# Calculation record: minimum optical phonon frequency and lattice parameter a of crystals of the Cu3Au type

For 17 crystals of the Cu3Au type, the minimum optical phonon frequency and lattice parameter a were calculated with PET-MAD-S 1.6, using UPET, and are listed below. Unlike the other columns, the mean atomic mass comes directly from the formula.

| crystal | mean atomic mass (u) | min. optical phonon at Γ (cm⁻¹) | a (Å) |
|---|---|---|---|
| HfIr3 | 188.8 | 114.6 | 3.9453 |
| LiAl3 | 22.0 | 203.8 | 4.0001 |
| LiGa3 | 54.0 | 75.3 | 4.0275 |
| ZrZn3 | 71.8 | 111.4 | 4.0324 |
| ScAl3 | 31.5 | 222.8 | 4.0980 |
| TaAg3 | 126.1 | 95.1 | 4.0986 |
| YPt3 | 168.5 | 109.4 | 4.1067 |
| Ti3Sn | 65.6 | 171.0 | 4.1582 |
| YGa3 | 74.5 | 58.5 | 4.2582 |
| AgSn3 | 116.0 | −33.2 | 4.6052 |
| CaIn3 | 96.1 | 69.9 | 4.6757 |
| YSn3 | 111.3 | 53.8 | 4.6993 |
| NaSn3 | 94.8 | −40.5 | 4.7074 |
| CaSn3 | 99.1 | −30.8 | 4.7347 |
| LaSn3 | 123.8 | 45.4 | 4.7723 |
| SrSn3 | 110.9 | −68.1 | 4.8529 |
| BaSn3 | 123.4 | −85.1 | 4.9743 |

ScAl3 shows the highest minimum optical phonon frequency in the table, 222.8 cm⁻¹. The lowest minimum optical phonon frequency, −85.1 cm⁻¹, belongs to BaSn3. As a tendency, the crystals with the larger lattice parameters a have the lower minimum optical phonon frequencies. Ti3Sn and LiGa3 depart from this tendency. The lattice parameter a of Ti3Sn is larger (4.1582 Å against 4.0275 Å), but its minimum optical phonon frequency is higher (171.0 cm⁻¹ against 75.3 cm⁻¹). Likewise, ScAl3 has a larger lattice parameter a than HfIr3 (4.0980 Å against 3.9453 Å) and still shows a higher minimum optical phonon frequency (222.8 cm⁻¹ against 114.6 cm⁻¹). The series CaSn3 −30.8 cm⁻¹, SrSn3 −68.1 cm⁻¹, BaSn3 −85.1 cm⁻¹ varies a single element down its group. Each step lowers the minimum optical phonon frequency.

In the table of phonon frequencies, a negative value stands for an imaginary mode. Such a mode shows that the structure is unstable as given.